**Calculated volume per atom, formation energy and density of crystals of space group P3m1**

This table collects the volume per atom, formation energy and density of 14 crystals of space group P3m1. The values come from r2SCAN calculations carried out in the unnamed plane-wave code. Unlike the other columns, the mean atomic mass requires no calculation, only the formula.

\begin{tabular}{lrrrr}
\hline
crystal & volume per atom (Å³) & formation energy (eV/atom) & density (g/cm³) & mean atomic mass (u) \\
\hline
Ca3SiS & 28.465 & -0.9526 & 2.1 & 36 \\
MgZnSeS & 22.755 & -1.1852 & 3.7 & 50 \\
GaIn2P3 & 23.913 & -0.3904 & 4.5 & 65 \\
AlGa2PN2 & 13.701 & -0.6119 & 4.6 & 38 \\
NiCuS2 & 15.625 & -0.2957 & 5.0 & 47 \\
Ti3Al2RuN2 & 13.086 & -0.9246 & 5.2 & 41 \\
SnC7 & 7.880 & 0.9385 & 5.3 & 25 \\
Al2Ga3InN6 & 11.709 & -0.8239 & 5.5 & 38 \\
ZnGeN2 & 11.530 & -0.1222 & 6.0 & 42 \\
WMoSi2C4 & 11.483 & 0.1270 & 6.9 & 48 \\
LaZnAuSb2 & 27.868 & -0.6930 & 7.7 & 129 \\
NbMo2CN2 & 10.463 & -0.6029 & 8.6 & 54 \\
ZrHfNbN3 & 11.459 & -1.6585 & 9.8 & 67 \\
ZrTaNbN3 & 11.100 & -1.3559 & 10.2 & 68 \\
\hline
\end{tabular}

The largest volume per atom in the table belongs to Ca3SiS (28.465 Å³), the smallest to SnC7 (7.880 Å³). Crystals with a higher density tend to have a smaller volume per atom. LaZnAuSb2 and Ti3Al2RuN2 depart from this. LaZnAuSb2 has the higher density (7.7 g/cm³ against 5.2 g/cm³), yet its volume per atom is larger (27.868 Å³ against 13.086 Å³). Density is the mean atomic mass over the volume per atom. For LaZnAuSb2 the volume per atom is larger, but the mean atomic mass, 129 u, exceeds that of Ti3Al2RuN2, 41 u, by enough to make LaZnAuSb2 the denser crystal. A further exception is WMoSi2C4, which has a higher density than SnC7 (6.9 g/cm³ against 5.3 g/cm³), yet its volume per atom is larger: 11.483 Å³ against 7.880 Å³. WMoSi2C4 is denser than SnC7 even though its volume per atom is larger. The reason is the mean atomic mass: 48 u for WMoSi2C4 against 25 u for SnC7. Density equals this mass divided by the volume per atom. Dividing the table by whether the crystals contain sulfur gives 3 crystals with a mean volume per atom of 22.282 Å³ and a remainder with a mean of 14.017 Å³.